### Computed mean nearest-neighbour distance and density for crystals of space group R-3

Below are calculated values for 9 crystals of space group R-3. The table gives the mean nearest-neighbour distance and density, computed with PET-MAD-S 1.6 in UPET. The mean atomic mass is not a result of the calculations. It follows from the formula.

```json
[
  {"crystal": "SeICl", "mean nearest-neighbour distance (Å)": 2.596, "density (g/cm³)": 3.216, "mean atomic mass (u)": 80.44},
  {"crystal": "BaZrB2O6", "mean nearest-neighbour distance (Å)": 1.585, "density (g/cm³)": 4.379, "mean atomic mass (u)": 34.62},
  {"crystal": "SrSnB2O6", "mean nearest-neighbour distance (Å)": 1.560, "density (g/cm³)": 4.521, "mean atomic mass (u)": 32.39},
  {"crystal": "CsBiF6", "mean nearest-neighbour distance (Å)": 2.150, "density (g/cm³)": 4.976, "mean atomic mass (u)": 56.98},
  {"crystal": "AgMo6S8", "mean nearest-neighbour distance (Å)": 2.421, "density (g/cm³)": 5.578, "mean atomic mass (u)": 62.67},
  {"crystal": "CdTiO3", "mean nearest-neighbour distance (Å)": 1.947, "density (g/cm³)": 5.866, "mean atomic mass (u)": 41.65},
  {"crystal": "Zr3CN", "mean nearest-neighbour distance (Å)": 2.274, "density (g/cm³)": 6.662, "mean atomic mass (u)": 59.94},
  {"crystal": "Ba2SrWO6", "mean nearest-neighbour distance (Å)": 2.134, "density (g/cm³)": 6.732, "mean atomic mass (u)": 64.21},
  {"crystal": "Y3Pd4", "mean nearest-neighbour distance (Å)": 2.861, "density (g/cm³)": 7.938, "mean atomic mass (u)": 98.91}
]
```

In general, a higher mean atomic mass goes with a larger mean nearest-neighbour distance. Ba2SrWO6 and Zr3CN go against this. Ba2SrWO6 has a higher mean atomic mass (64.21 u against 59.94 u), yet its mean nearest-neighbour distance is smaller (2.134 Å against 2.274 Å).